All values below come from PBE calculations in VASP and give the change in volume per atom and distance to the site's neighbours of 10 point defects in crystals that contain arsenic.

| crystal | crystal structure | defect | change in volume (%) | mean distance to neighbours (Å) |
|---|---|---|---|---|
| In3AsP2 | P3m1 | Zn-doped, cell of 24 atoms | -2.423 | 2.47 |
| PtAs2 | Pa-3 | 12.5% S | -0.228 | 2.51 |
| Al3SbAs2 | P3m1 | 16.7% Be | -4.406 | 2.38 |
| MgSnAs2 | I-42d | Al-doped, cell of 32 atoms | -1.485 | 2.49 |
| Ga6AsN5 | P31m | Si-doped, cell of 36 atoms | -0.103 | 1.82 |
| Al2Ga2Sb2AsP | Pm | 12.5% Si | 0.029 | 2.54 |
| AlNi2As | Pmn2_1 | 25% Zn, −0.8% biaxial strain in the (001) plane | 0.320 | 2.57 |
| Ga3AlAs4 | Pm | 16.7% Zn | -0.450 | 2.46 |
| AlGaInAs3 | P3m1 | 25% Zn | -0.570 | 2.49 |
| Al5GaAs6 | Pmm2 | 8.33% Se | 1.281 | 2.58 |

Of all entries, Al3SbAs2 with 16.7% Be shows the smallest change in volume per atom, -4.406 %, and Al5GaAs6 with 8.33% Se the largest change in volume per atom, 1.281 %. As a rule, where the change in volume per atom is larger, the distance to the site's neighbours is larger too. Compare Si-doped Ga6AsN5 with Al-doped MgSnAs2: the change in volume per atom of Si-doped Ga6AsN5 is larger at -0.103 % (against -1.485 %), but its distance to the site's neighbours of 1.82 Å is smaller than the 2.49 Å of Al-doped MgSnAs2. The 5 crystals that contain gallium have a mean change in volume per atom of 0.037 %, the rest -1.644 %.